Table of crystals of three elements with maximum zone-centre phonon frequency without LO shift, minimum optical phonon frequency, mean nearest-neighbour distance and density

The table below lists the maximum zone-centre phonon frequency without LO shift, minimum optical phonon frequency, mean nearest-neighbour distance and density of 7 crystals of three elements, all calculated with SevenNet-l3i5 in SevenNet 0.13.0.

```
crystal            max. phonon at Γ, no LO shift (cm⁻¹)  min. optical phonon at Γ (cm⁻¹)  mean nearest-neighbour distance (Å)  density (g/cm³)
Ca3ZnO4 (Pmm2)                                      493                             -161                               2.1847             3.35
Hg5Te3Se2 (R3m)                                     150                               15                               2.7832             7.42
CoAg2Ru (Heusler)                                   192                               55                               2.7160            10.11
Mn2NiSe4 (spinel)                                   344                               89                               2.3742             6.04
MgIrP2 (R3m)                                        448                               93                               2.2753             5.60
CaPd2Si2 (I4/mmm)                                   378                              106                               2.5871             5.79
TiNbGe2 (R-3m)                                      265                              146                               2.5933             6.72
```

In this set, Ca3ZnO4 has the highest maximum zone-centre phonon frequency without LO shift, 493 cm⁻¹, and Hg5Te3Se2 the lowest, 150 cm⁻¹. There is a general tendency for the mean nearest-neighbour distance to be smaller when the maximum zone-centre phonon frequency without LO shift is higher, but it is a tendency, not a strict rule. CaPd2Si2 and Mn2NiSe4 go against the trend. The maximum zone-centre phonon frequency without LO shift is higher for CaPd2Si2 (378 cm⁻¹ versus 344 cm⁻¹), but the mean nearest-neighbour distance of CaPd2Si2 (2.5871 Å) is larger than that of Mn2NiSe4 (2.3742 Å). Keep in mind that a negative value among these phonon frequencies marks an imaginary frequency. When one shows up, the structure is not stable in this form.